For 6 crystals of space group I-42m, we calculated the degree of spin polarisation near the Fermi level, band gap and density with PBEsol in VASP, and the results are collected below. Band gaps calculated with PBEsol are usually smaller than measured ones.

```
crystal     degree of spin polarisation (%)  band gap (eV)  density (g/cm³)
CaRu2PbO6                             29.37            0.0              7.8
MnAg2GeTe4                            25.72            0.0              7.2
CoCu2GeTe4                            25.72            0.0              6.3
SrEuTi2O6                             86.95            0.0              6.1
Cu2SiO4                                1.41            0.0              4.6
FeCu2GeS4                             48.30            0.0              4.5
```

The table shows no clear relationship between the degree of spin polarisation near the Fermi level and the density. The density ranges from 4.5 g/cm³ for FeCu2GeS4 up to 7.8 g/cm³ for CaRu2PbO6.